**Summary of minimum direct gap, density, maximum zone-centre phonon frequency without LO shift and volume per atom for crystals that contain lithium**

We calculated the minimum direct gap, density, maximum zone-centre phonon frequency without LO shift and volume per atom of 6 crystals that contain lithium with PBE+D3, using VASP, and the results are given below.

| crystal | minimum direct gap (eV) | density (g/cm³) | max. phonon at Γ, no LO shift (cm⁻¹) | volume per atom (Å³) |
|---|---|---|---|---|
| LiC (Immm) | 3.481 | 1.4 | 1888 | 11.355 |
| Li3P (P6_3/mmc) | 2.108 | 1.5 | 508 | 13.883 |
| LiSbSe2 (R-3m) | 0.600 | 5.2 | 247 | 22.769 |
| LiSbS2 (R-3m) | 0.965 | 4.0 | 285 | 20.025 |
| LiSbTe2 (R-3m) | 0.733 | 5.7 | 218 | 27.874 |
| LiF (rock salt) | 9.319 | 2.7 | 313 | 7.963 |

The maximum zone-centre phonon frequency without LO shift and the density put the crystals in exactly opposite order.